Calculations with WC in GPAW gave the elastic constant C11 and mean nearest-neighbour distance of 11 crystals of two elements, which are listed here.

| crystal | C11 (GPa) | mean nearest-neighbour distance (Å) |
|---|---|---|
| NbP (I4_1md) | 345.4 | 2.5212 |
| InN (rock salt) | 288.7 | 2.3235 |
| LaS (rock salt) | 221.0 | 2.9071 |
| HfZn (CsCl type) | 161.0 | 2.8246 |
| BaO (rock salt) | 142.3 | 2.7585 |
| PbSe (rock salt) | 140.8 | 3.0477 |
| BaS (rock salt) | 106.1 | 3.1755 |
| BaSe (rock salt) | 94.7 | 3.2838 |
| SrTe (rock salt) | 87.5 | 3.3044 |
| LiHg (CsCl type) | 51.2 | 2.8457 |
| LiMg (CsCl type) | 35.1 | 2.9703 |

In most cases, a higher elastic constant C11 goes with a smaller mean nearest-neighbour distance. PbSe and LiHg run against this tendency: PbSe has the higher elastic constant C11 (140.8 GPa against 51.2 GPa), yet its mean nearest-neighbour distance is larger (3.0477 Å against 2.8457 Å).

NbP shows the highest elastic constant C11, 345.4 GPa, while LiMg shows the lowest elastic constant C11, 35.1 GPa. Down one group of the periodic table, the series BaO 142.3 GPa, BaS 106.1 GPa, BaSe 94.7 GPa shows an elastic constant C11 that falls step by step.